**Calculated values of distance to the site's neighbours and change in volume per atom across point defects in crystals that contain cadmium**

The table that follows reports the distance to the site's neighbours and change in volume per atom of 13 point defects in crystals that contain cadmium, each calculated with SevenNet-l3i5+D3(BJ) in SevenNet 0.13.0.

```
crystal    crystal structure                                                                defect  mean distance to neighbours (Å)  change in volume (%)
Mg6CdO7                 R-3m                                                              4.76% Cl                            2.352                  3.82
MgZn2CdS4               Amm2                                            Bi-doped, cell of 32 atoms                            2.726                  2.29
ZnCdSeS                  R3m                                            Ga-doped, cell of 32 atoms                            2.375                  0.81
CdPSe3                   R-3                                                               12.5% S                            2.253                  0.41
Cd2TeSe                 P3m1                                            Sb-doped, cell of 36 atoms                            2.774                  0.31
ZnCd3S4                 P3m1  Ga-doped, −2.4% biaxial strain in the (0001) plane, cell of 32 atoms                            2.330                  0.30
ZnCdO2                  P3m1                                                              16.7% In                            2.150                 -0.01
MgZn2CdO4               P3m1                                                               12.5% N                            2.058                 -0.08
MnCd2S3                 P3m1                                                              12.5% In                            2.494                 -0.16
CdHgS2                 P-4m2                                            Au-doped, cell of 32 atoms                            2.502                 -0.33
CdTe                wurtzite                                                              5.56% Ge                            2.574                 -0.66
MgCdSn2O6                 R3                                            Ga-doped, cell of 40 atoms                            2.050                 -0.98
CdS                 wurtzite                                                              12.5% Ti                            2.380                 -2.10
```

The distance to the site's neighbours ranges from 2.050 Å for Ga-doped MgCdSn2O6 up to 2.774 Å for Sb-doped Cd2TeSe. Within this table, the change in volume per atom and the distance to the site's neighbours show no clear relation to each other.